This page gives calculated mean nearest-neighbour distance, density and maximum zone-centre phonon frequency without LO shift for 11 crystals of space group P4mm. The calculations were done in VASP 6.6.1 at the PBEsol level. The mean atomic mass in the table comes straight from the formula, not from the calculations.

```
crystal    mean nearest-neighbour distance (Å)  density (g/cm³)  mean atomic mass (u)  max. phonon at Γ, no LO shift (cm⁻¹)
WTeO6                                   1.8708            6.207                 50.93                                 994.5
BaCaTi2O6                               2.0580            5.072                 36.91                                 804.7
NaSbO2                                  2.1394            4.928                 44.19                                 425.3
Li2Mg2CS                                2.1956            1.876                 17.76                                 516.0
NaTi2PC                                 2.2315            2.870                 32.34                                 601.7
AlNiCuRu                                2.4786            8.555                 62.57                                 334.0
NiRuSiGe                                2.4794            8.723                 65.12                                 363.9
Mg2ZnCdS4                               2.5535            4.155                 44.33                                 319.1
NbRu2Mo                                 2.5715           10.685                 97.75                                 214.3
LiZnAl                                  2.7367            3.302                 33.10                                 348.4
Sc2CuAg                                 2.7777            5.924                 65.33                                 222.8
```

The maximum zone-centre phonon frequency without LO shift ranges from 214.3 cm⁻¹ for NbRu2Mo up to 994.5 cm⁻¹ for WTeO6. There is a rough trend that the maximum zone-centre phonon frequency without LO shift is lower where the mean nearest-neighbour distance is larger. NaTi2PC and NaSbO2 do not follow this. The mean nearest-neighbour distance of NaTi2PC is larger (2.2315 Å versus 2.1394 Å), but its maximum zone-centre phonon frequency without LO shift of 601.7 cm⁻¹ is higher than the 425.3 cm⁻¹ of NaSbO2. Looking at the 3 crystals that contain oxygen, their maximum zone-centre phonon frequency without LO shift averages 741.5 cm⁻¹. The other crystals average 365.0 cm⁻¹.